Below are calculated volume per atom and formation energy for 9 crystals of space group C2/c. The method throughout is PBE, and the code is VASP 6.6.1. No calculation is needed for the mean atomic mass: it follows from the chemical formula.

<table>
<tr><th>crystal</th><th>mean atomic mass (u)</th><th>volume per atom (Å³)</th><th>formation energy (eV/atom)</th></tr>
<tr><td>TaNbAg2O6</td><td>58.6</td><td>14.6</td><td>−1.96</td></tr>
<tr><td>Cd2As3I</td><td>96.1</td><td>28.1</td><td>−0.24</td></tr>
<tr><td>LaMn2Pt2As6</td><td>99.0</td><td>19.2</td><td>−0.42</td></tr>
<tr><td>NdMn2Ge9</td><td>75.6</td><td>19.5</td><td>0.01</td></tr>
<tr><td>Sm2Co3Ge5</td><td>84.1</td><td>16.8</td><td>−0.59</td></tr>
<tr><td>La2GaCo2B2</td><td>69.6</td><td>16.0</td><td>−0.26</td></tr>
<tr><td>CaAl4O7</td><td>21.7</td><td>12.8</td><td>−3.07</td></tr>
<tr><td>Sr3Ni2As4</td><td>75.5</td><td>25.4</td><td>−0.59</td></tr>
<tr><td>Pr3Tm2Fe2</td><td>124.6</td><td>26.1</td><td>0.09</td></tr>
</table>

There is a rough trend in the table: a higher mean atomic mass mostly comes with a larger volume per atom. Take LaMn2Pt2As6 (mean atomic mass 99.0 u, volume per atom 19.2 Å³) and Sr3Ni2As4 (mean atomic mass 75.5 u, volume per atom 25.4 Å³). The first has the higher mean atomic mass, but its volume per atom is smaller, which goes against the trend. If we take only the 3 crystals that contain arsenic, the volume per atom averages 24.2 Å³. Over the remaining crystals it averages 17.6 Å³. The largest volume per atom belongs to Cd2As3I, with 28.1 Å³, and the smallest volume per atom to CaAl4O7, with 12.8 Å³.